### Computed density of states near the Fermi level and work function of sheets that contain selenium

The table lists density of states near the Fermi level and work function for 7 sheets that contain selenium, all calculated with PBE in GPAW. For the structures, a prior PBE+D3(BJ) relaxation was used.

| crystal | form | DOS within 0.2 eV of the Fermi level (states/eV per atom) | work function (eV) |
|---|---|---|---|
| NbSe2 | 5 layers | 0.87 | 5.608 |
| HfVSe4 | 2 layers | 0.44 | 5.370 |
| HfNbSe4 | 2 layers | 0.43 | 5.036 |
| TiSe2 | 4 layers | 0.30 | 5.355 |
| TiSnSe4 | 2 layers | 0.22 | 5.635 |
| TiSnSe3S | 2 layers | 0.22 | 5.696 |
| TaNbPdSe6 | 2 layers | 0.18 | 5.173 |

- NbSe2 has the highest density of states near the Fermi level of the set, 0.87 states/eV per atom, while the lowest density of states near the Fermi level is that of TaNbPdSe6, 0.18 states/eV per atom.
- Plotted against each other, density of states near the Fermi level and work function scatter without a clear trend in this set.
- Among the 3 crystals that contain titanium, the mean density of states near the Fermi level comes to 0.25 states/eV per atom, while the others have a mean of 0.48 states/eV per atom.